Log entry: Fermi velocity and density of states near the Fermi level of crystals of two elements

Table of Fermi velocity and density of states near the Fermi level for 12 crystals of two elements. The calculations were done in Quantum ESPRESSO with vdW-DF-cx. The structures used here were relaxed with r2SCAN first. The mean atomic mass is not a calculated result. It follows directly from the formula.

| crystal | mean Fermi velocity (×10⁵ m/s) | mean atomic mass (u) | DOS within 0.2 eV of the Fermi level (states/eV per atom) |
|---|---|---|---|
| HgTe (rock salt) | 8.1 | 164 | 0.6 |
| La3Tl (Cu3Au type) | 2.8 | 155 | 1.4 |
| NbPt (Pmma) | 4.2 | 144 | 0.8 |
| NbPt (CsCl type) | 4.5 | 144 | 1.5 |
| CdTe (rock salt) | 5.6 | 120 | 0.5 |
| ZnTe (rock salt) | 6.5 | 96 | 0.5 |
| NiRu3 (Pmm2) | 3.5 | 90 | 1.0 |
| TiRu (CsCl type) | 6.7 | 74 | 0.3 |
| NiCu3 (Cmmm) | 5.5 | 62 | 0.5 |
| YS (rock salt) | 8.7 | 60 | 0.5 |
| YS (zinc blende) | 5.4 | 60 | 0.5 |
| Al2In (CdI2 type) | 13.0 | 56 | 0.4 |

Roughly speaking, Fermi velocity runs against density of states near the Fermi level: a higher density of states near the Fermi level mostly goes with a lower Fermi velocity. HgTe and CdTe don't fit this. The density of states near the Fermi level of HgTe is higher (0.6 states/eV per atom vs. 0.5 states/eV per atom), but its Fermi velocity of 8.1 ×10⁵ m/s is higher than the 5.6 ×10⁵ m/s of CdTe. The density of states near the Fermi level runs from 0.3 states/eV per atom for TiRu up to 1.5 states/eV per atom for NbPt (CsCl type).